For 9 crystals of three elements I calculated the band gap and effective hole mass with r2SCAN, using Quantum ESPRESSO, and collected the results below. The geometries used here were relaxed with LDA first.

```
crystal  structure  band gap (eV)  hole mass (mₑ)
TiSi4C5        R3m            1.3           0.692
BaHI        P4/nmm            3.0           0.728
Ag3AuS2        R32            1.3           0.773
LiBS2         P3m1            1.0           0.902
Ca5ZnO6      P-3m1            4.2           0.954
K3ICl2       P-6m2            4.1           1.056
YAlO3          R-3            5.5           1.609
Mg5ZnO6      P-3m1            4.5           1.759
Si2CO6          C2            7.1           2.774
```

Si2CO6 has the largest effective hole mass in the table at 2.774 mₑ, and TiSi4C5 the smallest at 0.692 mₑ. There is a rough trend. A larger band gap usually comes with a larger effective hole mass. This does not hold for BaHI and LiBS2, though: the band gap of BaHI is larger (3.0 eV compared with 1.0 eV), yet its effective hole mass is smaller than that of LiBS2 (0.728 mₑ compared with 0.902 mₑ). The 4 crystals that contain oxygen have a mean effective hole mass of 1.774 mₑ, the others one of 0.830 mₑ.